### Volume per atom and elastic constant C11 of crystals of three elements

This entry gives volume per atom and elastic constant C11 for 16 crystals of three elements. The values come from PET-MAD-S 1.6 calculations in UPET.

```
crystal    structure  volume per atom (Å³)  C11 (GPa)
CsRbBr2         R-3m                  45.2      19.35
K6BiSb         P-6m2                  44.2      25.17
Cs4ZnCl6       Im-3m                  41.9      22.51
ZnSnBi2          R3m                  34.6      68.11
Al5In2As7      I-4m2                  24.4     119.01
Al2HgS4          I-4                  22.8      62.64
SrInN       P4_2/mmc                  21.5     114.28
LaPd2Sn       P4/mmm                  21.4     120.09
VGe2Sb           R3m                  19.8      93.34
SrAgN       P4_2/mmc                  19.7     194.72
Pd4SiSn3          R3                  17.9     114.28
LiGaAg2      Heusler                  15.7      87.44
Al7P3N4          R3m                  14.1     212.61
Li4AsF          R-3m                  13.2      74.56
Zr4VC5          R-3m                  12.3     423.46
NbMo2N3        P-3m1                  10.3     332.29
```

The highest elastic constant C11 is that of Zr4VC5, at 423.46 GPa. The lowest elastic constant C11 is that of CsRbBr2, at 19.35 GPa. A higher elastic constant C11 mostly goes with a smaller volume per atom in this table. An example that breaks the trend is LaPd2Sn, whose elastic constant C11 of 120.09 GPa is higher than the 74.56 GPa of Li4AsF, but whose volume per atom of 21.4 Å³ is larger than the 13.2 Å³ of Li4AsF. Al5In2As7 against LiGaAg2 is likewise an exception. Elastic constant C11: 119.01 GPa for Al5In2As7, 87.44 GPa for LiGaAg2. Volume per atom: 24.4 Å³ for Al5In2As7, 15.7 Å³ for LiGaAg2. So Al5In2As7 has the higher elastic constant C11 but the larger volume per atom. Crystals that contain nitrogen number 4. On average their elastic constant C11 is 213.48 GPa. For the remaining crystals it is 102.50 GPa.